The following 8 crystals of space group P-3 were calculated with PBE+U in VASP 6.6.1, and the table gives their maximum atomic spin moment, volume per atom and formation energy. The column of mean atomic mass is included for reference and is determined by composition alone. Whether each of these crystals can be synthesised is not shown by calculations of this kind, and some are known only on paper.

| crystal | max. spin moment of an atom (μB) | mean atomic mass (u) | volume per atom (Å³) | formation energy (eV/atom) |
|---|---|---|---|---|
| CsNiMo2O8 | 1.65 | 42.62 | 19.2 | -1.87 |
| K2Cr2Pb2O7 | 1.94 | 54.51 | 18.9 | -1.86 |
| Fe2Ag14O9 | 4.16 | 70.63 | 15.1 | -0.42 |
| CaFe2Ge2O8 | 4.24 | 32.69 | 15.1 | -2.17 |
| Na4Ti3V2O12 | 1.05 | 25.21 | 11.4 | -2.81 |
| Na4V5O12 | 1.79 | 25.65 | 11.3 | -2.34 |
| NaCr6Ag2O12 | 2.84 | 35.37 | 10.8 | -1.85 |
| Li14Co2O9 | 2.59 | 14.36 | 9.3 | -1.97 |

There is a tendency for the volume per atom to be larger in crystals whose mean atomic mass is higher, with some exceptions. Fe2Ag14O9 and CsNiMo2O8 do not follow this tendency. Fe2Ag14O9 has the higher mean atomic mass (70.63 u against 42.62 u), but its volume per atom (15.1 Å³) is smaller than that of CsNiMo2O8 (19.2 Å³).

The same inconsistency appears for NaCr6Ag2O12 relative to Na4Ti3V2O12. NaCr6Ag2O12 has the higher mean atomic mass (35.37 u vs. 25.21 u), whereas its volume per atom is smaller (10.8 Å³ vs. 11.4 Å³). The volume per atom ranges from 9.3 Å³ for Li14Co2O9 to 19.2 Å³ for CsNiMo2O8. The mean volume per atom is 11.2 Å³ over the 3 crystals that contain sodium and 15.5 Å³ over all other entries.